# Computed band gaps of selected crystals of space group P-43m

Calculations with r2SCAN in GPAW 26.7.0 provide the band gaps of the 16 crystals of space group P-43m compiled below. The calculations used structures previously relaxed with PBEsol. Unlike the other quantities, the mean atomic mass is obtained from the formula rather than from the calculations.

```
crystal	mean atomic mass (u)	band gap (eV)
Na3CaYS4	36	3.417
Na3CaYSe4	57	3.097
Na3CaYTe4	79	2.574
NbCu3Se4	75	1.524
Li4Zn4As3P	45	1.340
RbHfCu3Se4	86	1.339
Tl4SnS4	118	1.323
VCu3S4	46	1.214
AlB3P4	23	1.130
GaIn3As4	89	0.248
Sn3C5	52	0.000
Si4Ge3C	43	0.000
Si7C	26	0.000
WSi3C4	40	0.000
Ta3SiGe4	108	0.000
Sn5C3	79	0.000
```

Along Na3CaYS4 3.417 eV, Na3CaYSe4 3.097 eV, Na3CaYTe4 2.574 eV, where one element descends its group in the periodic table, every step lowers the band gap. Sorting the crystals by mean atomic mass does not produce any clear ordering in band gap. Averaged over the 3 crystals that contain calcium, the band gap is 3.029 eV. For the remaining crystals, the mean is 0.624 eV.